**Density of states near the Fermi level and work function for a set of films with (010) faces: calculated values**

This section reports calculated density of states near the Fermi level and work function for 13 films with (010) faces. All values were obtained with LDA as implemented in CP2K. All calculations were performed on structures that had been relaxed beforehand with PBEsol.

```
crystal        crystal structure                    film  DOS within 0.2 eV of the Fermi level (states/eV per atom)  work function (eV)
Na6ZnSn2(010)               C2/m                   8.1 Å                                                      0.401                 3.3
Ni2SiGe(010)              P2_1/m                   6.7 Å                                                      0.423                 4.7
Ti2VSi3(010)                Amm2                   5.6 Å                                                      0.806                 4.7
CuAg2Sn(010)              P2_1/m                   6.8 Å                                                      0.319                 4.8
NiSi(010)                   Pmmn                  13.1 Å                                                      0.318                 5.0
ZrTiSi4(010)                Amm2                   5.4 Å                                                      0.806                 4.7
ZrTiSi2(010)              Pmc2_1                  10.3 Å                                                      0.712                 4.0
TiMoSi2(010)               P-6m2                   7.3 Å                                                      0.801                 4.0
GaInSb2(010)                  Cm                   8.6 Å                                                      0.337                 4.6
Al3CoNi2(010)             P2_1/m                   4.0 Å                                                      0.826                 4.8
MgAl3In2(010)                  –  7 Å, In at the surface                                                      0.421                 4.0
ZrTiC2(010)                 Pmmn                   7.2 Å                                                      0.331                 4.2
TiNiSi(010)                 Pnma                   5.4 Å                                                      1.317                 4.6
```

The density of states near the Fermi level and the work function do not appear to be related in any systematic way here. Among the crystals in the table, 6 contain titanium. Their mean density of states near the Fermi level is 0.795 states/eV per atom, while that of the rest is 0.435 states/eV per atom.